## Computed densities of states near the Fermi level for crystals of four elements

Calculations with WC in FLEUR MaX-R8.1 have now been completed for 9 crystals of four elements, and the table presents the resulting densities of states near the Fermi level. Prior to these calculations, the crystal structures had been relaxed with PBEsol. The mean atomic mass is included for reference. It is obtained from the formula and does not depend on the calculations.

<table>
<tr><th>crystal</th><th>mean atomic mass (u)</th><th>DOS within 0.2 eV of the Fermi level (states/eV per atom)</th></tr>
<tr><td>Zr2Hf2NbN5 (R-3m)</td><td>70.24</td><td>0.311</td></tr>
<tr><td>Cr6SiSnB (P-6)</td><td>52.18</td><td>0.884</td></tr>
<tr><td>Zr2HfMoN4 (Pmm2)</td><td>64.11</td><td>0.383</td></tr>
<tr><td>TaReSi2Pb2 (C2/m)</td><td>139.62</td><td>0.353</td></tr>
<tr><td>Ta2WCN2 (P-6m2)</td><td>97.63</td><td>0.272</td></tr>
<tr><td>MgGa2AgGe2 (P3m1)</td><td>69.48</td><td>0.365</td></tr>
<tr><td>V2WMo2C5 (R-3m)</td><td>53.77</td><td>0.483</td></tr>
<tr><td>TaW2MoN4 (P3m1)</td><td>87.58</td><td>0.325</td></tr>
<tr><td>KMoSO (R3m)</td><td>45.78</td><td>0.445</td></tr>
</table>

The highest density of states near the Fermi level in the table belongs to Cr6SiSnB (0.884 states/eV per atom), the lowest to Ta2WCN2 (0.272 states/eV per atom). A higher mean atomic mass is, for the most part, accompanied by a lower density of states near the Fermi level.

The comparison of TaReSi2Pb2 with Zr2Hf2NbN5 runs against this tendency. Although the mean atomic mass of TaReSi2Pb2 is higher, at 139.62 u compared with 70.24 u, its density of states near the Fermi level of 0.353 states/eV per atom is higher than the 0.311 states/eV per atom of Zr2Hf2NbN5. For the 4 entries that contain nitrogen, the mean density of states near the Fermi level amounts to 0.323 states/eV per atom, as against 0.506 states/eV per atom for the remainder. These calculations leave open whether all of the crystals can actually be made, and some of them have so far existed only on paper.